**Mean nearest-neighbour distance and density of states near the Fermi level of crystals that contain silicon**

The values below are calculated, not measured. They give the mean nearest-neighbour distance and density of states near the Fermi level of 14 crystals that contain silicon, from PBEsol runs in VASP 6.6.1.

```
crystal,mean nearest-neighbour distance (Å),DOS within 0.2 eV of the Fermi level (states/eV per atom)
ZrSi2N3 (P-3m1),2.00,0.3
Si3Sb4 (P-43m),2.62,0.2
ZrTi2Si2 (I4/mmm),2.52,0.7
SiSn3 (R3m),2.66,0.1
Si4GeC3 (P-4m2),1.96,0.2
ZrTi2NbSi4 (Cmmm),2.62,0.6
Si3Sn2C3 (Cm),1.90,0.2
ZrSi3Ge2C2 (R3m),2.14,0.4
Mn3Co3Si2 (P-4m2),2.44,1.0
Si2Pb (I4/mmm),2.69,0.5
Zr4Si3Ge (P2/m),2.72,0.4
PtMoSi (half-Heusler),2.54,1.2
VMoSi3Ge (Amm2),2.59,0.4
ZrAgSiAs (P4/nmm),2.70,0.2
```

Of all crystals here, Zr4Si3Ge has the largest mean nearest-neighbour distance. Its value is 2.72 Å. The smallest mean nearest-neighbour distance belongs to Si3Sn2C3, with 1.90 Å. No clear pattern connects the density of states near the Fermi level with the mean nearest-neighbour distance in this table.